We calculated the substitution energy, distance to the site's neighbours and change in volume per atom of 8 point defects in crystals that contain silicon with MACE-MPA-0 in MACE 0.3.16. The table gives the values.

```
crystal,crystal structure,defect,substitution energy (eV),mean distance to neighbours (Å),change in volume (%)
CdSiTeC,R3m,"Al-doped, cell of 28 atoms",-2.30,1.9869,-2.101
Si9Ge3N16,P1,"O-doped, cell of 28 atoms",-1.52,1.8546,0.716
VMo4Si2Ge,I4/mcm,"Al-doped, cell of 32 atoms",-0.52,2.6243,0.110
GaNi6Si,P4/mmm,"Pt-doped, cell of 32 atoms",-0.30,2.5970,1.746
Si14GeSn,P-42m,"Sb-doped, cell of 32 atoms",0.43,2.6122,1.598
Si4Ge3Sn,P3m1,"Bi-doped, cell of 32 atoms",0.60,2.7034,0.410
YNi2Si2,I4/mmm,"Ag-doped, cell of 25 atoms",1.44,2.4912,2.106
Si3Ge3N8,P-6,"C-doped, cell of 42 atoms",2.47,1.8234,0.484
```

The distance to the site's neighbours ranged from 1.8234 Å for C-doped Si3Ge3N8 to 2.7034 Å for Bi-doped Si4Ge3Sn, so these two crystals had the smallest and the largest distance to the site's neighbours in the set. The values did not reveal any clear link between the distance to the site's neighbours and the change in volume per atom.